### Computed Debye temperature, maximum zone-centre phonon frequency without LO shift, mean nearest-neighbour distance and longitudinal speed of sound of elemental crystals

We calculated the Debye temperature, maximum zone-centre phonon frequency without LO shift, mean nearest-neighbour distance and longitudinal speed of sound of 8 elemental crystals. The method was PBEsol, and the program was CP2K. The results fill the table below.

| crystal | elastic Debye temperature (K) | max. phonon at Γ, no LO shift (cm⁻¹) | mean nearest-neighbour distance (Å) | longitudinal speed of sound (km/s) |
|---|---|---|---|---|
| Zr (hcp) | 241 | 164.79 | 3.165 | 4.5 |
| Ge (diamond) | 330 | 273.66 | 2.492 | 4.8 |
| Ru (hcp) | 578 | 268.52 | 2.644 | 7.2 |
| Sn (diamond) | 189 | 177.06 | 2.885 | 3.4 |
| Sc (hcp) | 377 | 232.27 | 3.174 | 5.7 |
| Si (diamond) | 624 | 513.86 | 2.361 | 8.7 |
| C (diamond) | 2225 | 1311.09 | 1.544 | 18.0 |
| Re (hcp) | 407 | 118.82 | 2.731 | 5.5 |

The longitudinal speed of sound and the Debye temperature tend to rise together. Where the longitudinal speed of sound is higher, the Debye temperature is usually higher too. The tendency does not hold for Sc and Re. With 5.7 km/s against 5.5 km/s, Sc has the higher longitudinal speed of sound, but with 377 K against 407 K, its Debye temperature is lower. The longitudinal speed of sound ranges from 3.4 km/s for Sn up to 18.0 km/s for C.